# Computed band gap, estimated Vickers hardness and minimum optical phonon frequency for crystals that contain silicon

The table lists the band gap, estimated Vickers hardness and minimum optical phonon frequency of 9 crystals that contain silicon, calculated with PBEsol in VASP. Unlike the other columns, the mean atomic mass comes from the formula, not from the calculations.

```
crystal    structure  mean atomic mass (u)  band gap (eV)  estimated Vickers hardness (GPa)  min. optical phonon at Γ (cm⁻¹)
Si11Sn          P3m1                 35.64          0.000                                 8                             47.5
Si3Sn5         P-43m                 84.73          0.000                                 5                             48.1
Si2Sn          I-4m2                 58.29          0.168                                 7                             60.8
Si3Ge          P-3m1                 39.22          0.276                                 9                             65.4
Si7Sn           Pmm2                 39.41          0.176                                 8                             74.7
SiGe2       I4_1/amd                 57.78          0.407                                 8                             86.0
SiGe      I2_12_12_1                 50.36          0.331                                 9                             93.9
Si3Ge3N8          C2                 29.59          2.940                                18                            178.9
Si3N4          I-43d                 20.04          3.947                                22                            273.1
```

The lowest estimated Vickers hardness, 5 GPa, belongs to Si3Sn5, and the highest, 22 GPa, to Si3N4. Ordered by estimated Vickers hardness, the crystals fall roughly into the reverse order of mean atomic mass. Compared with Si11Sn, SiGe has a higher estimated Vickers hardness (9 GPa against 8 GPa) but a higher mean atomic mass (50.36 u against 35.64 u), contrary to the trend. A mean estimated Vickers hardness of 7 GPa is found for the 4 crystals that contain tin, compared with 13 GPa for all others.